## Table of volume per atom and density for crystals of two elements

The volume per atom and density of 10 crystals of two elements were calculated with HISS+SOC in the unnamed code and are tabulated below. Mean atomic masses derive from the formulas, not from the calculations.

```
crystal           volume per atom (Å³)  density (g/cm³)  mean atomic mass (u)
SrO (rock salt)                 16.934              5.1                    52
NbV3 (P4/mmm)                   14.216              7.2                    61
IrO2 (rutile)                   10.411             11.9                    75
BaO (P6_3/mmc)                  24.514              5.2                    77
HfS2 (Pca2_1)                   19.636              6.8                    81
NbAs (I4_1md)                   17.084              8.2                    84
PbO (rock salt)                 17.324             10.7                   112
AuSi (NiAs type)                17.519             10.7                   113
Ta3Rh (Pm-3n)                   16.776             16.0                   161
AuPb (NiAs type)                24.833             13.5                   202
```

A higher density tends to go with a higher mean atomic mass. IrO2 departs from this: its density is higher than that of NbAs (11.9 g/cm³ against 8.2 g/cm³), yet its mean atomic mass is lower (75 u against 84 u). NbAs is less dense than IrO2 despite its heavier atoms, because they take up more room, with a volume per atom of 17.084 Å³ against 10.411 Å³. The comparison of NbV3 with BaO also runs counter to the tendency. The density of NbV3 is higher (7.2 g/cm³ against 5.2 g/cm³), while its mean atomic mass (61 u) is lower than that of BaO (77 u). More room per atom, 24.514 Å³ in BaO against 14.216 Å³ in NbV3, accounts for the lower density of BaO, despite its heavier atoms. Ta3Rh has the highest density in the table, at 16.0 g/cm³, and SrO the lowest, at 5.1 g/cm³.